# Crystals that contain manganese: elastic constant C13, volume per atom and maximum zone-centre phonon frequency without LO shift

For 8 crystals that contain manganese, the elastic constant C13, volume per atom and maximum zone-centre phonon frequency without LO shift were calculated with PET-OMat-S in UPET and collected in the table below.

| crystal | C13 (GPa) | volume per atom (Å³) | max. phonon at Γ, no LO shift (cm⁻¹) |
|---|---|---|---|
| LaMn4Zn8 (I4/mmm) | -31 | 15.0 | 275 |
| Mn6GaBi (P-6m2) | 38 | 13.7 | 265 |
| Mn3RuTe8 (R-3) | 48 | 21.7 | 302 |
| MnGa2SnO6 (P-6m2) | 85 | 12.0 | 684 |
| MnFe2Ni12Pt (R-3m) | 97 | 11.4 | 293 |
| TaMnP (P4/nmm) | 124 | 13.3 | 393 |
| MnFe2Ni9 (P4/mmm) | 131 | 11.1 | 283 |
| Mn2Ni5Pt (P4/mmm) | 132 | 11.9 | 275 |

At the two ends of the range of elastic constant C13 stood Mn2Ni5Pt with 132 GPa and LaMn4Zn8 with -31 GPa. A larger volume per atom tended to go with a lower elastic constant C13 in this table. An example that did not follow was Mn3RuTe8 against LaMn4Zn8. The volume per atom was 21.7 Å³ for Mn3RuTe8 and 15.0 Å³ for LaMn4Zn8, yet the elastic constant C13 of Mn3RuTe8 (48 GPa) was higher than that of LaMn4Zn8 (-31 GPa).